Listed below are the density and basal-plane lattice thermal conductivity at 300 K of 9 crystals that contain aluminium. All values were calculated at the PET-OMat-S+D3(BJ) level, with UPET 0.3.1 used throughout.

| crystal | density (g/cm³) | basal-plane lattice thermal conductivity at 300 K (W/(m K)) |
|---|---|---|
| AlGaIn2Sb4 (P-4m2) | 5.296 | 10 |
| AlInAs2 (P-4m2) | 4.757 | 22 |
| Al2InAs3 (I-4m2) | 4.440 | 23 |
| Al2GaAs3 (P3m1) | 4.225 | 42 |
| Al2BAs3 (P3m1) | 4.053 | 34 |
| Al5GaAs6 (P3m1) | 3.969 | 45 |
| Al2GaAsP2 (I-4m2) | 3.428 | 47 |
| Al3InP4 (I-42m) | 3.099 | 26 |
| Al5GaP6 (P3m1) | 2.669 | 55 |

The density ranges from 2.669 g/cm³ for Al5GaP6 to 5.296 g/cm³ for AlGaIn2Sb4. A tendency is observed for the density to be lower where the basal-plane lattice thermal conductivity at 300 K is higher. Not every pair fits. For Al2GaAs3 the basal-plane lattice thermal conductivity at 300 K is 42 W/(m K) and the density is 4.225 g/cm³. For Al3InP4 they are 26 W/(m K) and 3.099 g/cm³. The density of Al2GaAs3 is higher, although its basal-plane lattice thermal conductivity at 300 K is higher.